The ionisation energy and minimum direct gap of sheets that contain cadmium

This table collects 10 sheets that contain cadmium together with their ionisation energy and minimum direct gap. The values come from calculations with PBEsol, run in GPAW.

| crystal | ionisation energy (eV) | minimum direct gap (eV) |
|---|---|---|
| ZnCdF4 | 8.8 | 3.977 |
| CdMoSeO6 | 8.4 | 3.484 |
| CaCdCl4 | 8.0 | 4.174 |
| ZnCdCl4 | 7.8 | 4.135 |
| MgCdBr4 | 7.1 | 3.489 |
| Zn3CdBr8 | 7.0 | 3.478 |
| CdBiS2Cl | 5.9 | 1.249 |
| CdBi2Se4 | 5.7 | 1.200 |
| CdSnAs2S6 | 5.7 | 1.414 |
| CdSe | 5.1 | 1.596 |

The ionisation energy runs from 5.1 eV for CdSe up to 8.8 eV for ZnCdF4. As a general tendency, the ionisation energy is higher where the minimum direct gap is larger. Here is one case that does not fit: the minimum direct gap is 4.174 eV for CaCdCl4 and 3.977 eV for ZnCdF4, while the ionisation energy is 8.0 eV for CaCdCl4 and 8.8 eV for ZnCdF4, so CaCdCl4 has the lower ionisation energy of the two. On average, the ionisation energy is 7.9 eV for the 3 crystals that contain zinc and 6.6 eV for the remaining ones.